Computed maximum shift of a host atom and outward shift of the neighbours for oxygen vacancies in crystals that contain oxygen

For 7 oxygen vacancies in crystals that contain oxygen, the table lists the maximum shift of a host atom and outward shift of the neighbours as computed with MACE-MPA-0. I ran all calculations in MACE 0.3.16.

```
crystal     crystal structure                                               defect  max. shift of a host atom (Å)  mean outward shift of neighbours (Å)
Ir2RuWO8                 Cmm2            O vacancy (site 2 of 4), cell of 23 atoms                          0.537                                  -0.3
Mg3ZnO4                  Cmmm  O vacancy (next to 4 Mg and 2 Zn), cell of 31 atoms                          0.342                                  -0.1
MgZn2O3                  P3m1            O vacancy (site 4 of 6), cell of 35 atoms                          0.309                                  -0.3
Be2Al3GaO8                 Pm            O vacancy (site 6 of 8), cell of 41 atoms                          0.223                                  -0.1
Ca3ZnCu2O6               P2/m            O vacancy (site 4 of 4), cell of 23 atoms                          0.189                                  -0.1
ZrHfO4                     Pc            O vacancy (site 4 of 4), cell of 23 atoms                          0.146                                   0.0
Ti5Ge3O              P6_3/mcm                          O vacancy, cell of 35 atoms                          0.067                                   0.1
```

As a rule, though not without exceptions, the crystals with a larger outward shift of the neighbours are those whose maximum shift of a host atom is smaller. An exception is found for the O vacancy in Mg3ZnO4 and the O vacancy in MgZn2O3: the outward shift of the neighbours of the O vacancy in Mg3ZnO4 is larger (-0.1 Å against -0.3 Å), yet its maximum shift of a host atom is larger (0.342 Å against 0.309 Å). In terms of maximum shift of a host atom, the O vacancy in Ir2RuWO8 (0.537 Å) and the O vacancy in Ti5Ge3O (0.067 Å) mark the two ends of the set.